I've put the volume per atom and band gap of 9 crystals with the rock-salt structure into the table below. The figures come from HISS calculations run in the unnamed plane-wave code. The mean atomic mass isn't a calculated result, of course: it follows directly from the formula.

```
crystal  volume per atom (Å³)  band gap (eV)  mean atomic mass (u)
GaP                      16.5           0.00                  50.3
TaC                      10.9           0.00                  96.5
HgS                      20.6           0.00                 116.3
CdO                      12.8           1.87                  64.2
GaN                       9.1           2.69                  41.9
PbS                      26.3           0.99                 119.6
ZnS                      16.2           1.12                  48.7
ZrN                      11.8           0.00                  52.6
VC                        8.5           0.00                  31.5
```

If you compare two crystals, the one with the larger volume per atom usually has the higher mean atomic mass as well. GaP has a larger volume per atom than TaC (16.5 Å³ against 10.9 Å³), but its mean atomic mass, 50.3 u, is lower than that of TaC, 96.5 u. Averaged over the 3 crystals that contain sulfur, the volume per atom is 21.0 Å³. For the others it is 11.6 Å³. The volume per atom ranges from 8.5 Å³ for VC up to 26.3 Å³ for PbS.